Mean nearest-neighbour distance and surface energy across films with (001) faces

We calculate the mean nearest-neighbour distance and surface energy of 8 films with (001) faces with PET-OMAD-S, using UPET, and collect the results below.

<table>
<tr><th>crystal</th><th>crystal structure</th><th>film</th><th>mean nearest-neighbour distance (Å)</th><th>surface energy (J/m²)</th></tr>
<tr><td>Ru(001)</td><td>fcc</td><td>20.7 Å</td><td>2.61</td><td>3.26</td></tr>
<tr><td>TaNb2C3(001)</td><td>Immm</td><td>14.3 Å</td><td>2.17</td><td>3.14</td></tr>
<tr><td>Ti2Si3Ge(001)</td><td>P2/c</td><td>8.6 Å</td><td>2.50</td><td>1.91</td></tr>
<tr><td>HfC(001)</td><td>rock salt</td><td>20.9 Å</td><td>2.27</td><td>1.91</td></tr>
<tr><td>Bi2O3(001)</td><td>P-42_1c</td><td>11.1 Å</td><td>2.12</td><td>0.58</td></tr>
<tr><td>YSe(001)</td><td>rock salt</td><td>8.5 Å</td><td>2.77</td><td>0.49</td></tr>
<tr><td>MgS(001)</td><td>rock salt</td><td>15.7 Å</td><td>2.56</td><td>0.45</td></tr>
<tr><td>CaSO4(001)</td><td>Cmcm</td><td>7.0 Å</td><td>1.62</td><td>0.34</td></tr>
</table>

The surface energy ranges from 0.34 J/m² for CaSO4(001) up to 3.26 J/m² for Ru(001). In this set the mean nearest-neighbour distance does not follow the surface energy in any clear way.